Below are the formation energy and volume per atom of 17 crystals of space group Cmm2. They come from SevenNet-0+D3(BJ) calculations in SevenNet 0.13.0. Mean atomic masses are taken from the formula alone.

```
crystal        formation energy (eV/atom)  volume per atom (Å³)  mean atomic mass (u)
MgZn2CdTe2Se2                       -0.62                  27.7                 85.08
ZrHfTi2Se8                          -1.10                  24.1                 83.10
ZnAl2Se2S2                          -0.96                  21.8                 48.77
ZrHfTi2S8                           -1.41                  20.8                 51.83
Ba3HfTi2O9                          -3.32                  13.6                 55.35
Ba3Ti2SnO9                          -2.94                  13.6                 51.36
Zr2SnPbO8                           -2.34                  13.2                 53.03
ZrSn2PbO8                           -1.95                  13.0                 55.32
SiSnPb2O8                           -1.51                  12.0                 57.43
Hf2GeSnO8                           -2.65                  11.8                 56.36
ZrHfTi2O8                           -3.28                  11.7                 41.12
Hf2SiSnO8                           -2.86                  11.3                 52.65
Ti2SiSnO8                           -2.62                  10.3                 30.88
SiGe2SnO8                           -1.96                   9.8                 35.00
ZrSi2GeO8                           -2.53                   9.6                 29.00
HfSi2GeO8                           -2.60                   9.5                 36.27
Si2GeSnO8                           -2.19                   9.4                 31.29
```

Crystals with a larger volume per atom tend to have a higher mean atomic mass. An exception is ZnAl2Se2S2. Its volume per atom of 21.8 Å³ is larger than the 11.8 Å³ of Hf2GeSnO8. Its mean atomic mass of 48.77 u is lower than the 56.36 u of Hf2GeSnO8. For the 3 crystals that contain selenium, the volume per atom averages 24.5 Å³. The remaining crystals average 12.1 Å³.